# Table of Fermi velocity, density of states near the Fermi level and lattice parameter a for crystals of the NiAs type

Below are 6 crystals of the NiAs type with their Fermi velocity, density of states near the Fermi level and lattice parameter a. The values come from calculations with PW91, run in VASP. The mean atomic mass was not calculated with the other values. It is taken from the formula.

```
crystal	mean Fermi velocity (×10⁵ m/s)	DOS within 0.2 eV of the Fermi level (states/eV per atom)	a (Å)	mean atomic mass (u)
AuSn	11.43	0.3	4.419	157.84
GaAs	8.49	0.4	3.765	72.32
MoN	6.72	0.5	2.862	54.98
WP	6.55	0.4	3.239	107.41
NbRh	4.05	0.8	3.943	97.91
NbPt	3.35	1.0	4.086	143.99
```

Where the mean atomic mass is higher, the lattice parameter a is mostly larger as well. An exception is WP. It has a higher mean atomic mass than GaAs (107.41 u and 72.32 u), yet a smaller lattice parameter a (3.239 Å and 3.765 Å).